# Calculated mean nearest-neighbour distance, density and bulk modulus of crystals with the rock-salt structure

Below, the mean nearest-neighbour distance, density and bulk modulus are listed for 9 crystals with the rock-salt structure. These values were obtained from calculations with PBE in the unnamed plane-wave code. The column with the mean atomic mass is given by the formula alone and is not a calculated result.

```
crystal  mean nearest-neighbour distance (Å)  mean atomic mass (u)  density (g/cm³)  bulk modulus (GPa)
MgO                                     2.13                 20.15             3.48                 149
ScC                                     2.34                 28.48             3.69                 153
SiGe                                    2.62                 50.36             4.66                  83
YS                                      2.77                 60.48             4.75                  94
InSe                                    2.96                 96.90             6.20                  50
CeS                                     2.84                 86.09             6.22                  86
InSb                                    3.07                118.29             6.76                  48
PtSi                                    2.52                111.58            11.51                 165
TaC                                     2.24                 96.48            14.29                 325
```

The largest mean nearest-neighbour distance in the table is found for InSb (3.07 Å), and the smallest for MgO (2.13 Å). A tendency can be seen for the mean nearest-neighbour distance to be smaller where the bulk modulus is higher. This does not hold for PtSi and MgO. The bulk modulus of PtSi is higher (165 GPa against 149 GPa), but its mean nearest-neighbour distance is larger, at 2.52 Å against 2.13 Å.